This table holds calculated bulk modulus, lattice parameter c and density for 8 crystals of space group I4/mcm. The method is PBE, the program VASP.

| crystal | bulk modulus (GPa) | c (Å) | density (g/cm³) |
|---|---|---|---|
| Ta2Ir | 243 | 5.268 | 17.4 |
| PtPb2 | 74 | 5.858 | 13.7 |
| Tl2Pt | 63 | 5.658 | 14.3 |
| ZnIn2 | 41 | 5.598 | 7.0 |
| GaTlTe2 | 21 | 6.930 | 6.8 |
| TlSe | 21 | 7.152 | 7.7 |
| InTe | 20 | 7.231 | 6.0 |
| InTlTe2 | 19 | 7.315 | 6.9 |

The lattice parameter c mostly falls as the bulk modulus rises: a higher bulk modulus tends to mean a smaller lattice parameter c. PtPb2 and ZnIn2 run against this: PtPb2 has the higher bulk modulus (74 GPa against 41 GPa), yet its lattice parameter c is larger (5.858 Å against 5.598 Å).